Bulk modulus, mean nearest-neighbour distance, maximum zone-centre phonon frequency without LO shift and Young's modulus of crystals of space group Cm

I calculated the bulk modulus, mean nearest-neighbour distance, maximum zone-centre phonon frequency without LO shift and Young's modulus of 17 crystals of space group Cm with SevenNet-l3i5 in SevenNet, and the results are in the table below.

| crystal | bulk modulus (GPa) | mean nearest-neighbour distance (Å) | max. phonon at Γ, no LO shift (cm⁻¹) | Young's modulus (GPa) |
|---|---|---|---|---|
| CsRbGa6 | 28 | 2.876 | 193.1 | 25.6 |
| Mg4TeSeS2 | 44 | 2.534 | 320.8 | 44.8 |
| Mg3Pb3Se2S4 | 48 | 2.737 | 246.2 | 62.4 |
| Cd2Hg2SeS3 | 50 | 2.603 | 261.6 | 39.3 |
| Si4Ge3SnC2 | 97 | 2.072 | 807.9 | 88.2 |
| MgZn2Cd3O6 | 105 | 2.072 | 518.2 | 74.3 |
| Zr2Si2SO7 | 105 | 1.757 | 964.3 | 134.3 |
| In2SiSnO7 | 106 | 1.849 | 1011.6 | 114.6 |
| In8PN7 | 113 | 2.206 | 531.8 | 107.7 |
| TaReAs3 | 114 | 2.545 | 275.3 | 95.6 |
| Sc3InO6 | 143 | 2.063 | 636.6 | 126.6 |
| Co4SiGe3 | 156 | 2.376 | 368.9 | 170.2 |
| ScAlGaN3 | 162 | 1.942 | 709.8 | 180.2 |
| ScZn2Al3O8 | 181 | 1.915 | 700.2 | 183.6 |
| Sc3Al2InN6 | 192 | 2.154 | 692.8 | 233.1 |
| TaNbP2 | 202 | 2.534 | 353.4 | 252.7 |
| CrMoN2 | 298 | 2.061 | 699.2 | 354.7 |

There is a general tendency for the maximum zone-centre phonon frequency without LO shift to fall as the mean nearest-neighbour distance rises, though not in every case. Compare Si4Ge3SnC2 and CrMoN2: the mean nearest-neighbour distance is larger for Si4Ge3SnC2 (2.072 Å, against 2.061 Å), but the maximum zone-centre phonon frequency without LO shift is higher (807.9 cm⁻¹, against 699.2 cm⁻¹). Of all the crystals here, CsRbGa6 has the largest mean nearest-neighbour distance (2.876 Å), while Zr2Si2SO7 has the smallest (1.757 Å).

Calculations of this kind don't show whether all of these crystals can be made, and some of them exist only on paper.